For 15 crystals of space group Pm that contain selenium, the band gaps given here were computed with PBEsol, using GPAW. The mean atomic mass in the table is not a calculated result but follows directly from the chemical formula.

```
crystal        mean atomic mass (u)  band gap (eV)
Pt2Te3Se                      142.0           0.00
PdPt7Se8                      131.5           0.00
GaTlTeSe                      120.2           0.20
MgHg3Se4                      117.7           0.00
Pt3SnTe2Se3S3                 107.7           0.00
GaAgTeSe                       96.0           0.00
Zr3HfSe8                       90.3           0.42
Cd3HgSeS3                      89.1           0.38
Sn2TeSeS2                      84.7           0.00
Ge3SnSe4                       81.6           0.00
MgSnSe2                        75.2           0.92
MgCd3Se2S2                     72.9           1.04
Be3CdTe2Se2                    69.1           1.59
CdPbSe2O6                      57.4           2.83
Rb2Se2SN2O3                    43.7           1.06
```

The 4 crystals that contain cadmium have a mean band gap of 1.46 eV, while the remaining ones average 0.24 eV. As a rule, though with exceptions, a crystal whose band gap is larger has a lower mean atomic mass. Not every pair follows it, however. For GaTlTeSe the band gap is 0.20 eV and for Sn2TeSeS2 it is 0.00 eV, so GaTlTeSe has the larger band gap, but its mean atomic mass of 120.2 u is higher than the 84.7 u found for Sn2TeSeS2.